Calculated mean nearest-neighbour distance and density of states near the Fermi level for crystals of space group Imm2

The values below were calculated, not measured. They cover mean nearest-neighbour distance and density of states near the Fermi level for 13 crystals of space group Imm2 and were obtained with PBEsol in SIESTA 5.4.2.

```
crystal	mean nearest-neighbour distance (Å)	DOS within 0.2 eV of the Fermi level (states/eV per atom)
TiTaN2	2.1746	0.652
VWN2	2.1142	0.492
Hf2CoRu2Si4	2.4193	0.429
Ta3WN2	2.1425	0.393
GePb8C	2.7703	0.356
GeSnC	2.1694	0.322
Hg2SnTeSe2	2.8758	0.288
KYNiO3	2.0295	0.278
ZnCdNiO3	1.9922	0.265
Ta2W2CN3	2.1880	0.258
CaZn2Si2	2.5673	0.236
Al3Ga2AsN4	1.9879	0.126
Al2InAs2N	2.2655	0.062
```

At the top of the range in mean nearest-neighbour distance stood Hg2SnTeSe2 with 2.8758 Å, and at the bottom Al3Ga2AsN4 with 1.9879 Å. The density of states near the Fermi level and the mean nearest-neighbour distance did not follow each other in any clear way here.